Calculated lattice parameter a and degree of spin polarisation near the Fermi level of crystals of space group Pmmm that contain platinum

The table below lists lattice parameter a and degree of spin polarisation near the Fermi level for 6 crystals of space group Pmmm that contain platinum. All values were calculated with PBE in Quantum ESPRESSO 7.5.

```
crystal	a (Å)	degree of spin polarisation (%)
CoNiPtRu	3.5894	5.28
FeNiPtRe	3.4876	8.37
Al2Ni3Pt3	3.6393	33.46
MnFePt2	2.7776	42.64
CoNiPt2	2.7029	59.81
TiFeNiPt	3.7122	83.72
```

TiFeNiPt shows the largest lattice parameter a in the table, at 3.7122 Å, while CoNiPt2 shows the smallest, at 2.7029 Å. Across these crystals, the lattice parameter a gives little guide to the degree of spin polarisation near the Fermi level. Not all of these crystals are known to be makeable, since calculations of this kind cannot show that, and some exist only on paper.